We calculated the minimum direct gaps of 10 crystals that contain oxygen with r2SCAN+SOC, using VASP. The results are listed below. The crystal structures were relaxed with r2SCAN before these calculations. The mean atomic mass was obtained from the formula and is not an output of the runs.

| crystal | mean atomic mass (u) | minimum direct gap (eV) |
|---|---|---|
| BaO (P6_3/mmc) | 76.7 | 2.514 |
| TaAlPb2O6 (P4/mmm) | 71.8 | 1.822 |
| BaCeO3 (cubic perovskite) | 65.1 | 2.420 |
| BaTiO3 (cubic perovskite) | 46.6 | 2.244 |
| LaLuAl2O6 (P4/mmm) | 46.4 | 4.157 |
| ZrO2 (fluorite) | 41.1 | 4.274 |
| Sr2SiO4 (I4/mmm) | 38.2 | 5.112 |
| LaYAl2O6 (P4/mmm) | 37.8 | 4.042 |
| AlGaO3 (R3c) | 28.9 | 4.829 |
| MgO (P4_2/mnm) | 20.2 | 4.158 |

The minimum direct gap is largest for Sr2SiO4, at 5.112 eV, and smallest for TaAlPb2O6, at 1.822 eV. Compared pair by pair, the crystal whose minimum direct gap is larger usually has the lower mean atomic mass. Sr2SiO4 and MgO run counter to this tendency. The minimum direct gap of Sr2SiO4 (5.112 eV) exceeds that of MgO (4.158 eV), whereas the mean atomic mass of Sr2SiO4 (38.2 u) is higher than that of MgO (20.2 u).